The table lists Poisson's ratio, Debye temperature and mean nearest-neighbour distance for 8 crystals of three elements, calculated with MACE-MPA-0 in MACE.

\begin{tabular}{lrrrr}
\hline
crystal & structure & Poisson's ratio & elastic Debye temperature (K) & mean nearest-neighbour distance (Å) \\
\hline
Ti3CrN4 & Pm-3m & 0.2671 & 741 & 2.0958 \\
NiPdSn4 & P4/mmm & 0.3714 & 196 & 2.7712 \\
TaMo2N3 & R32 & 0.3189 & 590 & 2.1850 \\
Zn5CuO6 & P31m & 0.3817 & 354 & 1.9983 \\
CoNiSn2 & P-3m1 & 0.3401 & 282 & 2.5924 \\
VSi2B & R3m & 0.3799 & 450 & 2.1928 \\
Ti3GeO8 & C2/m & 0.2719 & 733 & 1.9361 \\
CuAu2Sn3 & P-6m2 & 0.3906 & 153 & 2.7497 \\
\hline
\end{tabular}

A larger mean nearest-neighbour distance mostly comes with a lower Debye temperature. Exceptions exist, among them TaMo2N3 and Zn5CuO6. The mean nearest-neighbour distance of TaMo2N3 is larger (2.1850 Å versus 1.9983 Å), while its Debye temperature is higher (590 K versus 354 K). The largest mean nearest-neighbour distance belongs to NiPdSn4 (2.7712 Å), the smallest to Ti3GeO8 (1.9361 Å).